Worked example: densities of states near the Fermi level of crystals that contain aluminium

The following table contains calculated values of densities of states near the Fermi level for 12 crystals that contain aluminium. The calculations were carried out in SIESTA 5.4.2 with optB88-vdW. Before these calculations, the crystal structures had been relaxed with PBEsol. No calculation is needed for the mean atomic mass, since it follows from the formula of each crystal.

```
crystal     structure  DOS within 0.2 eV of the Fermi level (states/eV per atom)  mean atomic mass (u)
Al4CoNiAg2       I4mm                                                      0.320                    55
Al3Cu2Ir         Cmmm                                                      0.248                    67
Al2CoPt3         P4mm                                                      0.679                   116
Nb3Al           Pm-3n                                                      1.491                    76
AlInO2           R-3m                                                      0.110                    43
Ti4AlN5          R-3m                                                      0.303                    29
Al4NiPtIr2         Pm                                                      0.441                    93
AlNi2PtIr4       R-3m                                                      1.317                   139
Ti2AlC       P6_3/mmc                                                      0.338                    34
Al2CoCu3         P4mm                                                      0.405                    51
AlW7             P2/m                                                      0.496                   164
TaAl6W          P-6m2                                                      0.621                    66
```

As a rule, crystals with a higher mean atomic mass are seen to have a higher density of states near the Fermi level as well, although there are exceptions. An exception to this tendency is formed by AlW7 and Nb3Al. The mean atomic mass of AlW7 is higher (164 u against 76 u), yet its density of states near the Fermi level (0.496 states/eV per atom) is lower than that of Nb3Al (1.491 states/eV per atom).